### Calculated ionisation energy and minimum direct gap for films with (100) faces that contain phosphorus

This table covers 14 films with (100) faces that contain phosphorus. Listed are ionisation energy and minimum direct gap, calculated at the r2SCAN level with VASP. All structures had been relaxed with PBEsol before these calculations.

| crystal | crystal structure | film | ionisation energy (eV) | minimum direct gap (eV) |
|---|---|---|---|---|
| GaPO4(100) | I-4 | 9.9 Å | 8.89 | 3.8 |
| AlGa4P5(100) | I-4m2 | 7.7 Å | 5.69 | 2.1 |
| Al3AsP2(100) | – | 8 Å, As at the surface | 5.94 | 1.9 |
| Al6SbAsP4(100) | – | 8 Å, Sb at the surface | 5.77 | 1.8 |
| Al5As3P2(100) | Imm2 | 7.9 Å | 5.82 | 1.6 |
| Sr2Zn2AsPF2(100) | – | 8 Å, P at the surface | 3.75 | 1.6 |
| In5As2P3(100) | I-4m2 | 8.4 Å | 5.30 | 1.4 |
| Al5Sb2P3(100) | I-4m2 | 8.1 Å | 5.13 | 1.2 |
| In2PBr(100) | Pmn2_1 | 8.3 Å | 5.10 | 1.2 |
| Al2In3P5(100) | I-4m2 | 6.1 Å | 5.44 | 1.0 |
| In3SbAsP(100) | Imm2 | 10.9 Å | 4.86 | 0.8 |
| AlGa2P2N(100) | Imm2 | 7.2 Å | 5.28 | 0.8 |
| Al5As4P(100) | I-4 | 17.8 Å | 4.94 | 0.8 |
| In2BAsP2(100) | I-4m2 | 3.8 Å | 4.47 | 0.5 |

Minimum direct gap and ionisation energy tend to rise together: where minimum direct gap is larger, ionisation energy is usually higher. Sr2Zn2AsPF2(100) and AlGa2P2N(100) do not fit this pattern. Minimum direct gap is larger for Sr2Zn2AsPF2(100) (1.6 eV against 0.8 eV), while its ionisation energy is lower (3.75 eV against 5.28 eV).

The 3 crystals that contain gallium have a mean ionisation energy of 6.62 eV. The others average 5.14 eV. Ionisation energy is highest for GaPO4(100) (8.89 eV) and lowest for Sr2Zn2AsPF2(100) (3.75 eV).